CP2K was used to calculate lattice parameter a and band gap at the PBEsol level for 6 crystals of space group I-42m that contain sulfur, and the table reports the values obtained.

```
crystal     a (Å)  band gap (eV)
Zr3TiS8    6.1343          0.505
Li2CoSnS4  7.6331          0.313
ZrHf2TiS8  6.0920          0.556
Cu3SbS4    5.3914          0.000
Rb3NbS4    7.0187          2.404
CoAg2SnS4  7.7941          0.000
```

In this set of crystals, lattice parameter a shows no clear dependence on band gap. The largest value of lattice parameter a is found for CoAg2SnS4, the smallest for Cu3SbS4. The two values are 7.7941 Å and 5.3914 Å.